### Sheets that contain aluminium compared by electron affinity, ionisation energy and band gap

The table below lists the electron affinity, ionisation energy and band gap of 6 sheets that contain aluminium, calculated with r2SCAN in VASP 6.6.1. The crystal structures had been relaxed with PBEsol before these calculations.

| crystal | electron affinity (eV) | ionisation energy (eV) | band gap (eV) |
|---|---|---|---|
| AlClO | 1.4 | 8.263 | 6.8 |
| AlP | 2.7 | 5.546 | 2.8 |
| Al4Te2SeS | 3.7 | 5.826 | 2.1 |
| AlBP2 | 3.5 | 5.433 | 1.9 |
| Al3BP4 | 3.7 | 5.486 | 1.8 |
| AlB3P4 | 3.7 | 5.384 | 1.7 |

Where ionisation energy is higher, band gap is usually larger too. Compare Al4Te2SeS with AlP. The ionisation energy of Al4Te2SeS is higher (5.826 eV against 5.546 eV), yet its band gap (2.1 eV) is smaller than that of AlP (2.8 eV). Ionisation energy ranges from 5.384 eV for AlB3P4 up to 8.263 eV for AlClO. For the 3 entries that contain boron, the mean ionisation energy comes to 5.434 eV. For the rest it is 6.545 eV.